Comparison of maximum gap near the Fermi level and substitution energy across chlorine-doped crystals

Calculations with PBE in VASP were carried out for 9 chlorine-doped crystals, and the resulting maximum gap near the Fermi level and substitution energy are tabulated below.

```
crystal	crystal structure	defect	max. gap near the Fermi level (eV)	substitution energy (eV)
YTaO4	P2/c	Cl-doped, cell of 24 atoms	3.44	5.18
Ba2ZrSnO6	Fm-3m	Cl-doped, cell of 40 atoms	2.96	4.93
Mg4ZnO5	R-3m	Cl-doped, cell of 40 atoms	2.57	5.41
Mg2SeS	F-43m	Cl-doped, cell of 32 atoms	2.46	1.51
CaS	R-3m	Cl-doped, +1.2% biaxial strain in the (111) plane, cell of 32 atoms	2.42	0.82
Ba2SrZr2SnO9	Cmmm	Cl-doped, cell of 30 atoms	2.33	3.92
TaNO	P2_1/c	Cl-doped, cell of 24 atoms	1.63	5.17
MgZnSeS	P3m1	Cl-doped, cell of 48 atoms	1.52	1.11
Ge2SeS3	–	Cl-doped, sheet, cell of 36 atoms	0.22	-1.13
```

The largest maximum gap near the Fermi level in the table is found for Cl-doped YTaO4, at 3.44 eV, and the smallest maximum gap near the Fermi level for Cl-doped Ge2SeS3, at 0.22 eV. If the crystals are compared pairwise, the one with the higher substitution energy mostly also has the larger maximum gap near the Fermi level. If Cl-doped TaNO is compared with Cl-doped Mg2SeS, the tendency is seen to be reversed. The substitution energy of Cl-doped TaNO (5.17 eV) is higher than that of Cl-doped Mg2SeS (1.51 eV), whereas its maximum gap near the Fermi level (1.63 eV) is smaller than that of Cl-doped Mg2SeS (2.46 eV). The 3 crystals that contain selenium have a mean maximum gap near the Fermi level of 1.40 eV, whereas the mean for the others is 2.56 eV.

The defects are neutral, and their energies are given for atoms exchanged with the pure elements.